## Calculated values of density of states near the Fermi level, formation energy and band gap for crystals of space group P-4m2 that contain cadmium

We calculated the density of states near the Fermi level, formation energy and band gap of 11 crystals of space group P-4m2 that contain cadmium with PBEsol, running VASP, and the values are set out in the table below.

```json
[
  {"crystal": "CdCoO2", "DOS within 0.2 eV of the Fermi level (states/eV per atom)": 0.501, "formation energy (eV/atom)": -0.78, "band gap (eV)": 0.0},
  {"crystal": "CdCuO2", "DOS within 0.2 eV of the Fermi level (states/eV per atom)": 0.246, "formation energy (eV/atom)": -0.78, "band gap (eV)": 0.0},
  {"crystal": "Li3MgCd4", "DOS within 0.2 eV of the Fermi level (states/eV per atom)": 0.273, "formation energy (eV/atom)": -0.25, "band gap (eV)": 0.0},
  {"crystal": "Na2CdFeAs2", "DOS within 0.2 eV of the Fermi level (states/eV per atom)": 0.744, "formation energy (eV/atom)": -0.15, "band gap (eV)": 0.0},
  {"crystal": "Cd2Co3Ni3N2", "DOS within 0.2 eV of the Fermi level (states/eV per atom)": 0.865, "formation energy (eV/atom)": -0.10, "band gap (eV)": 0.0},
  {"crystal": "Ca3Hf3Cd2C2", "DOS within 0.2 eV of the Fermi level (states/eV per atom)": 0.864, "formation energy (eV/atom)": -0.08, "band gap (eV)": 0.0},
  {"crystal": "Cd2Co3Ni3C2", "DOS within 0.2 eV of the Fermi level (states/eV per atom)": 0.727, "formation energy (eV/atom)": 0.01, "band gap (eV)": 0.0},
  {"crystal": "Al3Ga3Cd2", "DOS within 0.2 eV of the Fermi level (states/eV per atom)": 0.374, "formation energy (eV/atom)": 0.10, "band gap (eV)": 0.0},
  {"crystal": "CdPbP2", "DOS within 0.2 eV of the Fermi level (states/eV per atom)": 0.101, "formation energy (eV/atom)": 0.13, "band gap (eV)": 0.0},
  {"crystal": "CdGeBi2", "DOS within 0.2 eV of the Fermi level (states/eV per atom)": 0.521, "formation energy (eV/atom)": 0.15, "band gap (eV)": 0.0},
  {"crystal": "CdSiBi2", "DOS within 0.2 eV of the Fermi level (states/eV per atom)": 0.487, "formation energy (eV/atom)": 0.27, "band gap (eV)": 0.0}
]
```

The density of states near the Fermi level and the formation energy did not show any clear connection here.